## Results for crystals of space group Pm: transverse speed of sound, maximum zone-centre phonon frequency without LO shift, longitudinal speed of sound and volume per atom

Each of the 6 crystals of space group Pm in the table was calculated with PBEsol in the unnamed code, and the table gives the resulting transverse speed of sound, maximum zone-centre phonon frequency without LO shift, longitudinal speed of sound and volume per atom.

```
crystal	transverse speed of sound (km/s)	max. phonon at Γ, no LO shift (cm⁻¹)	longitudinal speed of sound (km/s)	volume per atom (Å³)
HfTi2MoSi4	3.8	462.42	6.7	14.842
HfTi2WSi4	3.5	461.70	6.2	14.797
TaSbO5	3.2	869.93	6.4	13.736
TaNbV2O10	3.1	976.08	6.5	12.918
HfSi4GeN8	2.9	1060.45	7.2	11.696
SbAs3	2.2	215.07	3.8	23.289
```

No clear connection between longitudinal speed of sound and transverse speed of sound can be seen among these crystals. Of all the entries, HfTi2MoSi4 reaches the highest transverse speed of sound and SbAs3 the lowest, with 3.8 km/s and 2.2 km/s respectively. Averaged over the 3 crystals that contain silicon, the transverse speed of sound is 3.4 km/s, while the remaining crystals average 2.8 km/s.